## Table: change in volume per atom, distance to the site's neighbours and maximum gap near the Fermi level for point defects in crystals that contain lead

Below are the change in volume per atom, distance to the site's neighbours and maximum gap near the Fermi level of 12 point defects in crystals that contain lead. None of these numbers comes from experiment. They were all calculated in VASP at the PBE level.

| crystal | crystal structure | defect | change in volume (%) | mean distance to neighbours (Å) | max. gap near the Fermi level (eV) |
|---|---|---|---|---|---|
| PbTiO3 | P4mm | 25% Ta | −3.473 | 1.884 | 2.20 |
| GePbB2O6 | R-3 | In-doped, cell of 40 atoms | −1.359 | 2.526 | 1.71 |
| BaSn2PbO6 | I-42m | Ta-doped, cell of 30 atoms | 1.566 | 2.015 | 1.49 |
| Si2PbN4 | I-42d | Al-doped, cell of 28 atoms | −3.738 | 1.900 | 0.96 |
| NbAlPb2O6 | Pmm2 | 8.33% N | 0.575 | 2.013 | 0.79 |
| Pb2TeSe | R-3m | I-doped, cell of 28 atoms | 2.099 | 3.420 | 0.70 |
| CdPb2SeS2 | P3m1 | Bi-doped, cell of 24 atoms | 1.948 | 2.921 | 0.63 |
| Pb2SeS | R-3m | I-doped, cell of 28 atoms | 2.073 | 3.351 | 0.55 |
| Pb8Te7Se | C2/m | 6.25% Sb | −0.548 | 3.150 | 0.53 |
| SnPb3S4 | P4/mmm | 25% I | 12.682 | 3.215 | 0.41 |
| Pb5Se4S | Immm | 12.5% P | −2.039 | 2.951 | 0.29 |
| PbSe | rock salt | 12.5% Ag | −4.163 | 2.984 | 0.24 |

Which crystal has the largest maximum gap near the Fermi level? It is PbTiO3 with 25% Ta, at 2.20 eV. The smallest belongs to PbSe with 12.5% Ag, at 0.24 eV. A rough rule holds in this set. A larger distance to the site's neighbours tends to come with a smaller maximum gap near the Fermi level. Treat it as a tendency only. Not every pair follows the trend. For I-doped Pb2TeSe the distance to the site's neighbours is 3.420 Å and the maximum gap near the Fermi level is 0.70 eV. For Pb5Se4S with 12.5% P they are 2.951 Å and 0.29 eV. So I-doped Pb2TeSe has the larger distance to the site's neighbours, but its maximum gap near the Fermi level is larger. Compare PbTiO3 with 25% Ta and Al-doped Si2PbN4. Their distance to the site's neighbours is nearly the same: 1.884 Å and 1.900 Å. Their maximum gap near the Fermi level is clearly not: 2.20 eV and 0.96 eV. Now group the crystals. Take the 4 that contain oxygen. Their maximum gap near the Fermi level averages 1.55 eV. For the rest, the average is 0.54 eV.